Results for crystals of space group P4/mmm that contain gold: elastic constant C33 and elastic constant C13

Below are calculated values of the elastic constant C33 and elastic constant C13 for 16 crystals of space group P4/mmm that contain gold. The method is EAM, and the program is LAMMPS.

| crystal | C33 (GPa) | C13 (GPa) |
|---|---|---|
| CuAu | 118.5 | 116 |
| Cu2AgAu | 122.1 | 123 |
| Ag3Au | 126.5 | 97 |
| TiAg2Au | 127.3 | 119 |
| Ag6AuPd | 137.8 | 100 |
| AgAu | 149.5 | 120 |
| Fe6AuPt | 164.9 | 136 |
| NiAu2Pd | 175.2 | 149 |
| MgAuPd6 | 180.9 | 140 |
| NiAg2Au4Pt | 198.0 | 140 |
| Au6PdPt | 198.5 | 163 |
| AlAuPd6 | 198.9 | 150 |
| AuPd | 200.1 | 163 |
| Ni7Au | 217.1 | 141 |
| FeAuPd6 | 220.4 | 170 |
| FeAuPt2 | 310.0 | 220 |

Crystals with a higher elastic constant C33 mostly have a higher elastic constant C13 as well. There are exceptions. Ag6AuPd and Cu2AgAu go against this tendency. The elastic constant C33 of Ag6AuPd is higher, 137.8 GPa against 122.1 GPa. Yet its elastic constant C13 is lower, 100 GPa against 123 GPa. The elastic constant C33 averages 231.8 GPa over the 3 crystals that contain iron. Over the rest it averages 165.4 GPa. At the top of the range in elastic constant C33 stands FeAuPt2, with 310.0 GPa. At the bottom stands CuAu, with 118.5 GPa.